**Young's modulus, mean nearest-neighbour distance and bulk modulus of crystals that contain boron**

This table shows the Young's modulus, mean nearest-neighbour distance and bulk modulus of 9 crystals that contain boron. None of the values is measured: all were calculated in SevenNet 0.13.0 with SevenNet-0.

| crystal | Young's modulus (GPa) | mean nearest-neighbour distance (Å) | bulk modulus (GPa) |
|---|---|---|---|
| Cs4Ga3BSe12 (P1) | 6.32 | 2.5948 | 10 |
| GaInBAs3 (P3m1) | 58.67 | 2.3409 | 61 |
| Al2In3BP6 (Cm) | 70.94 | 2.2968 | 73 |
| Al4B4Sb2AsP5 (P1) | 85.45 | 2.1386 | 88 |
| B6Sb5As (P3m1) | 117.49 | 2.2269 | 119 |
| Sc3FeBC3 (Cm) | 143.08 | 1.8885 | 154 |
| Ni3B (R-3c) | 111.83 | 1.9203 | 184 |
| B2PN (R3m) | 211.06 | 1.6867 | 249 |
| TaB2 (P6_3/mmc) | 335.66 | 1.9515 | 295 |

If we compare the mean nearest-neighbour distance with the bulk modulus, we see a general tendency for a larger mean nearest-neighbour distance to come with a lower bulk modulus. TaB2 and Sc3FeBC3 are one example that goes against this tendency. TaB2 has the larger mean nearest-neighbour distance (1.9515 Å against 1.8885 Å), but its bulk modulus is higher: 295 GPa against 154 GPa. Among the crystals in the table, Cs4Ga3BSe12 has the largest mean nearest-neighbour distance (2.5948 Å), and B2PN has the smallest mean nearest-neighbour distance (1.6867 Å).